# Computed formation energy and volume per atom for crystals of three elements

For 13 crystals of three elements, the formation energy and volume per atom were calculated with LDA in GPAW. The values are collected in the following table. Unlike the other columns, the mean atomic mass is obtained from the formula rather than from the calculations.

| crystal | formation energy (eV/atom) | volume per atom (Å³) | mean atomic mass (u) |
|---|---|---|---|
| VRuN (P4/nmm) | -0.839 | 10.04 | 55 |
| B3AsN2 (P-6m2) | 0.359 | 11.80 | 23 |
| Al2NiRu (Heusler) | -0.684 | 12.17 | 53 |
| Al2NiMo (Heusler) | -0.215 | 13.01 | 52 |
| HgPb3F8 (Pm-3m) | -2.287 | 15.50 | 81 |
| Mg4Au3Rh (Im-3m) | -0.609 | 16.00 | 99 |
| ZnHgS2 (R-3m) | -0.380 | 17.50 | 83 |
| Zn2TeSe (P3m1) | -0.502 | 24.08 | 84 |
| In4As3P (P-43m) | -0.212 | 26.54 | 89 |
| BeGeBi2 (R3m) | 0.262 | 26.71 | 125 |
| Si2SnPb (P3m1) | 0.296 | 27.31 | 96 |
| AlGa2Sb3 (P3m1) | -0.143 | 27.86 | 89 |
| InTlTe2 (I4/mcm) | -0.306 | 29.93 | 144 |

The volume per atom and the mean atomic mass tend to rise together: where the volume per atom is larger, the mean atomic mass is mostly higher too. One counterexample is In4As3P, whose volume per atom of 26.54 Å³ is larger than that of Mg4Au3Rh (16.00 Å³). Its mean atomic mass of 89 u is nevertheless lower than the 99 u found for Mg4Au3Rh. With 29.93 Å³, the volume per atom of InTlTe2 is the largest in the table. That of VRuN, 10.04 Å³, is the smallest. With LDA, calculated volumes are usually slightly too small, and the densities correspondingly slightly too high.